**Computed maximum shift of a host atom and outward shift of the neighbours, point defects in crystals that contain tungsten**

Below are maximum shift of a host atom and outward shift of the neighbours for 7 point defects in crystals that contain tungsten. All values come from PBE+D3(BJ) calculations run in GPAW.

| crystal | crystal structure | defect | max. shift of a host atom (Å) | mean outward shift of neighbours (Å) |
|---|---|---|---|---|
| WMo3Se3S5 | P3m1 | W-on-Mo antisite (site 3 of 3), cell of 36 atoms | 0.005 | 0.00 |
| W3MoSe7S | P3m1 | Se vacancy (site 7 of 7), cell of 35 atoms | 0.087 | −0.08 |
| TaWSe4 | P-6m2 | Se vacancy (next to 3 Ta), cell of 23 atoms | 0.137 | −0.11 |
| NbW3Se3S5 | Cm | W vacancy (next to 5 S and 1 Se), cell of 23 atoms | 0.437 | 0.02 |
| WMoSe2S2 | P3m1 | S-on-Mo antisite, cell of 24 atoms | 0.133 | 0.08 |
| W4Se3S5 | P3m1 | Se vacancy (site 2 of 3), cell of 35 atoms | 0.067 | −0.06 |
| WMo3Te2Se3S3 | Pm | Te vacancy (next to 1 Mo and 2 W), cell of 23 atoms | 0.116 | −0.09 |

At 0.08 Å, the outward shift of the neighbours of the S-on-Mo antisite in WMoSe2S2 is the largest in the table. At −0.11 Å, that of the Se vacancy in TaWSe4 is the smallest. Compared crystal by crystal, maximum shift of a host atom and outward shift of the neighbours follow no recognizable pattern.